### Computed defect formation energy and gap between filled and empty levels across point defects in crystals that contain mercury

The table lists defect formation energy and gap between filled and empty levels for 9 point defects in crystals that contain mercury, calculated with PBE in VASP 6.6.1.

\begin{tabular}{lrrrr}
\hline
crystal & crystal structure & defect & defect formation energy (eV) & gap between filled and empty levels (eV) \\
\hline
CsHgF3 & P4/mmm & H interstitial, +2\% biaxial strain in the (001) plane, cell of 31 atoms & 2.60 & 0.64 \\
Cd2HgSeS2 & P3m1 & Hg-on-Cd antisite (next to 4 S), cell of 24 atoms & 1.02 & 0.00 \\
HgCdSe2 & R3m & Se-on-Hg antisite, cell of 28 atoms & 1.61 & 0.29 \\
Ag5HgSbO6 & P-31c & Sb-on-Ag antisite (3-fold site), cell of 26 atoms & -0.31 & 0.02 \\
Hg4GeSnSe8 & C2 & Ge-on-Se antisite (site 1 of 4), cell of 28 atoms & 1.18 & 0.25 \\
ZnHgSiSe4 & I-4 & Si vacancy, cell of 34 atoms & 2.58 & 1.14 \\
HgZnTe2 & P3m1 & Te-on-Zn antisite (site 3 of 3), cell of 36 atoms & 2.07 & 0.00 \\
AlInHgSe2S2 & C2 & Hg vacancy, cell of 34 atoms & 2.54 & 0.00 \\
ZnCd2HgSe4 & P3m1 & Zn vacancy, cell of 31 atoms & 2.92 & 0.00 \\
\hline
\end{tabular}

No clear trend links defect formation energy to gap between filled and empty levels in this table. Compare the Si vacancy in ZnHgSiSe4 and the Hg vacancy in AlInHgSe2S2. Their defect formation energies nearly match at 2.58 eV and 2.54 eV, while their gaps between filled and empty levels stand clearly apart at 1.14 eV and 0.00 eV.